Below are elastic constant C13, elastic constant C11 and maximum zone-centre phonon frequency without LO shift of 9 crystals that contain tellurium. None of the values is measured. They were computed in UPET 0.3.1 with PET-OMat-S+D3(BJ). Not all of these crystals are known to be makeable. The calculations do not settle this. Some exist only on paper.

```
crystal      structure  C13 (GPa)  C11 (GPa)  max. phonon at Γ, no LO shift (cm⁻¹)
AlGa2InTe4        P3m1         11       65.1                                376.47
Ga7InTe3Se5       P3m1         11       74.6                                287.35
Ga4Te3Se          P3m1         12       75.3                                281.31
ZnCd2Te2Se        P3m1         30       68.5                                211.21
BiAsTe2Se          R3m         28       72.6                                207.28
Zn2HgTe2Se       I-4m2         41       80.6                                192.32
Cd5Te4Se           I-4         37       54.8                                175.22
Hg5TeSe4         I-4m2         41       69.5                                161.46
Bi3Te2Se          P3m1         30       65.0                                155.28
```

The maximum zone-centre phonon frequency without LO shift and the elastic constant C13 tend to move in opposite directions. Crystals with a higher maximum zone-centre phonon frequency without LO shift mostly have a lower elastic constant C13. Compare Zn2HgTe2Se with Bi3Te2Se. The maximum zone-centre phonon frequency without LO shift of Zn2HgTe2Se is higher, at 192.32 cm⁻¹ against 155.28 cm⁻¹. The elastic constant C13 of Zn2HgTe2Se is higher, at 41 GPa against 30 GPa. This breaks the trend. Mean elastic constant C13: 11 GPa for the 3 crystals that contain gallium, 34 GPa for all others.